The mean nearest-neighbour distance and surface energy of 10 films with (0001) faces were calculated with EAM. The program was LAMMPS 22 Jul 2025. The results are in the table.

```
crystal,crystal structure,film,mean nearest-neighbour distance (Å),surface energy (J/m²)
WMo2(0001),CdI2 type,5.4 Å,2.6507,2.875
Ag3Au(0001),P6_3/mmc,7.1 Å,2.8304,0.938
Ru(0001),hcp,4.2 Å,2.6821,3.031
TaCo3(0001),R-3m,4.2 Å,2.5088,2.028
Mg(0001),R-3m,13.0 Å,3.1483,0.353
Zr2Ta3(0001),R-3m,9.8 Å,2.8216,1.864
Fe2Ni(0001),P-3m1,12.3 Å,2.4250,1.887
Cu(0001),hcp,6.4 Å,2.5343,1.844
Ag(0001),hcp,7.2 Å,2.8663,0.616
Au(0001),hcp,7.2 Å,2.7591,1.169
```

Sort the crystals by mean nearest-neighbour distance. The surface energy then mostly falls. So a larger mean nearest-neighbour distance tends to mean a lower surface energy. Ru(0001) has a larger mean nearest-neighbour distance than Fe2Ni(0001) (2.6821 Å against 2.4250 Å). Yet its surface energy is higher: 3.031 J/m² against 1.887 J/m². Of all the crystals, Mg(0001) has the largest mean nearest-neighbour distance. It is 3.1483 Å. At the other end stands Fe2Ni(0001), with 2.4250 Å.